**Copper-doped crystals: substitution energy, distance to the site's neighbours, density of states near the Fermi level and change in volume per atom**

This brief covers 9 copper-doped crystals. Their substitution energy, distance to the site's neighbours, density of states near the Fermi level and change in volume per atom were calculated with PBE, run in Quantum ESPRESSO.

| crystal | crystal structure | defect | substitution energy (eV) | mean distance to neighbours (Å) | DOS within 0.4 eV of the Fermi level (states/eV per atom) | change in volume (%) |
|---|---|---|---|---|---|---|
| LaRu2 | cubic Laves | Cu-doped, cell of 24 atoms | -0.56 | 2.7358 | 1.29 | -0.406 |
| Al2NiRu | P4/mmm | Cu-doped, cell of 32 atoms | 0.94 | 2.7395 | 0.37 | -0.426 |
| Co | fcc | Cu-doped, cell of 27 atoms | 0.37 | 2.5139 | 1.08 | 0.139 |
| CaAg | Cmcm | Cu-doped, cell of 24 atoms | 0.46 | 3.0708 | 0.56 | -1.058 |
| Nb3Au | Pm-3n | Cu-doped, cell of 32 atoms | 0.62 | 2.8572 | 1.16 | -0.762 |
| RuMo | WC type | Cu-doped, cell of 36 atoms | 0.48 | 2.7574 | 0.90 | -0.243 |
| NiSi2 | fluorite | Cu-doped, cell of 24 atoms | 1.72 | 2.4129 | 0.31 | 1.700 |
| MnZn | CsCl type | Cu-doped, cell of 32 atoms | 0.08 | 2.5913 | 0.58 | -0.533 |
| AlRh | CsCl type | Cu-doped, cell of 32 atoms | 1.34 | 2.6286 | 0.23 | -0.273 |

As a tendency, a larger distance to the site's neighbours goes with a smaller change in volume per atom. Compare Cu-doped RuMo with Cu-doped MnZn: the distance to the site's neighbours is 2.7574 Å against 2.5913 Å, so larger for Cu-doped RuMo, while the change in volume per atom of Cu-doped RuMo is larger, -0.243 % against -0.533 %. The largest distance to the site's neighbours belongs to Cu-doped CaAg and the smallest distance to the site's neighbours to Cu-doped NiSi2.

The pure elements serve as the reservoir for exchanged atoms, and all defects are neutral.